The following table gives the maximum gap near the Fermi level and maximum atomic spin moment of 9 point defects in crystals that contain sulfur. The values are results of PBE calculations carried out in GPAW. Before these calculations, all structures were relaxed with PBEsol.

```
crystal,crystal structure,defect,max. gap near the Fermi level (eV),max. spin moment of an atom (μB)
MoS2,–,"4.17% P, sheet",1.5,0.131
ZnHgSeSO8,Pm,"F-doped, cell of 24 atoms",1.7,0.135
Na2Zn2S3,P2_1/c,"Pb-doped, cell of 28 atoms",1.9,0.192
Na2PS3,C2/m,"P interstitial, cell of 37 atoms",1.0,0.247
GeSeS,Cc,12.5% Sb,0.4,0.257
TaCu3S4,P-43m,"Cl-doped, cell of 32 atoms",1.6,0.383
W2MoS6,–,"Mo-on-S antisite (next to 2 Mo and 1 W), sheet, cell of 27 atoms",0.6,1.626
CrCuS2,R3m,"Zn-doped, cell of 28 atoms",0.4,2.616
Li2FeP2S6,P312,16.7% Te,0.3,3.162
```

The largest maximum gap near the Fermi level belongs to Pb-doped Na2Zn2S3 (1.9 eV) and the smallest to Li2FeP2S6 with 16.7% Te (0.3 eV). The maximum gap near the Fermi level and the maximum atomic spin moment broadly run against each other: crystals whose maximum gap near the Fermi level is larger mostly have a smaller maximum atomic spin moment. Pb-doped Na2Zn2S3 and MoS2 with 4.17% P do not fit the pattern. With 1.9 eV, Pb-doped Na2Zn2S3 has a larger maximum gap near the Fermi level than MoS2 with 4.17% P with 1.5 eV, yet the maximum atomic spin moment of Pb-doped Na2Zn2S3 (0.192 μB) is larger than that of MoS2 with 4.17% P (0.131 μB).